Point defects in crystals that contain hafnium, calculated density of states near the Fermi level, distance to the site's neighbours and change in volume per atom

Below are density of states near the Fermi level, distance to the site's neighbours and change in volume per atom of 10 point defects in crystals that contain hafnium. All values come from PBE calculations in VASP.

| crystal | crystal structure | defect | DOS within 0.4 eV of the Fermi level (states/eV per atom) | mean distance to neighbours (Å) | change in volume (%) |
|---|---|---|---|---|---|
| Zr2HfTi2N5 | I4/mmm | 10% Cl | 0.418 | 3.047 | 18.51 |
| Hf2Ti2AlN3 | P6_3/mmc | 16.7% As | 0.390 | 2.740 | 7.25 |
| Hf6CN5 | P-3m1 | S-doped, cell of 36 atoms | 0.277 | 2.499 | 2.64 |
| Zr2HfN3 | P-3m1 | 25% Na | 0.276 | 2.583 | 2.21 |
| Hf2TaNbN4 | P3m1 | Zr-doped, cell of 32 atoms | 0.293 | 2.283 | 0.75 |
| HfNbIr2O8 | C2/m | 6.25% N | 0.268 | 2.026 | 0.37 |
| HfTaPd2Si4 | Pm | 25% Pt, −1% biaxial strain in the (100) plane | 0.376 | 2.605 | 0.05 |
| Hf2Al4C5 | R-3m | Mo-doped, cell of 33 atoms | 0.191 | 2.311 | −1.23 |
| Hf3TiC4 | Cmmm | 16.7% Nb | 0.184 | 2.282 | −1.45 |
| ZrHfC2 | R-3m | Mo-doped, cell of 28 atoms | 0.212 | 2.263 | −1.53 |

The density of states near the Fermi level and the change in volume per atom largely follow each other: a higher density of states near the Fermi level usually comes with a larger change in volume per atom. Against this tendency, HfTaPd2Si4 with 25% Pt has a higher density of states near the Fermi level than Zr2HfN3 with 25% Na (0.376 states/eV per atom against 0.276 states/eV per atom) and still a smaller change in volume per atom (0.05 % against 2.21 %).